Calculated lattice parameter c, shear modulus, Debye temperature and elastic constant C12 for crystals with the wurtzite structure

Below are the lattice parameter c, shear modulus, Debye temperature and elastic constant C12 of 14 crystals with the wurtzite structure, each calculated with PET-OMat-S using UPET 0.3.1.

| crystal | c (Å) | shear modulus (GPa) | elastic Debye temperature (K) | C12 (GPa) |
|---|---|---|---|---|
| CuO | 5.3404 | 19.9 | 278.91 | 120 |
| CdO | 5.8102 | 22.3 | 247.15 | 83 |
| BSb | 6.1332 | 82.8 | 461.77 | 45 |
| ZnS | 6.3054 | 34.8 | 359.93 | 54 |
| AlP | 6.3735 | 46.4 | 539.21 | 59 |
| WN | 6.4108 | 91.9 | 379.18 | 250 |
| SiGe | 6.5002 | 51.9 | 433.78 | 43 |
| ZnSe | 6.6484 | 26.8 | 265.92 | 42 |
| InP | 6.9003 | 31.4 | 291.28 | 41 |
| SiSn | 7.0401 | 34.7 | 306.71 | 35 |
| CdSe | 7.1583 | 15.8 | 185.98 | 38 |
| InAs | 7.1738 | 24.9 | 232.04 | 35 |
| CdTe | 7.6667 | 12.8 | 153.92 | 27 |
| HgTe | 7.7124 | 13.2 | 134.06 | 26 |

The highest Debye temperature in the table belongs to AlP, at 539.21 K, and the lowest to HgTe, at 134.06 K. Where the shear modulus is higher, the Debye temperature is usually higher too. I note an exception in WN and AlP. The shear modulus is 91.9 GPa for WN and 46.4 GPa for AlP, and the Debye temperature is 379.18 K and 539.21 K, so the Debye temperature of WN is lower. Averaged over the 3 crystals that contain cadmium, the Debye temperature is 195.68 K, against 334.80 K for the rest.